## Computed formation energy and mean nearest-neighbour distance for crystals of space group P-3m1

The following table holds calculated formation energy and mean nearest-neighbour distance for 8 crystals of space group P-3m1. VASP was used with PBE for all of them.

```
crystal      formation energy (eV/atom)  mean nearest-neighbour distance (Å)
Ta5VC6                           −0.603                                2.208
CoNi2Ge6                         −0.165                                2.461
Li4AlGa3O8                       −1.972                                1.831
CsAg3O2                          −0.454                                2.358
Au5PdSn6                         −0.251                                2.843
Cs4BiSbCl12                      −1.421                                2.777
Na3I2Cl                          −1.499                                3.091
RbAgCl2                          −1.145                                2.967
```

For these crystals, knowing the mean nearest-neighbour distance does not help to guess the formation energy.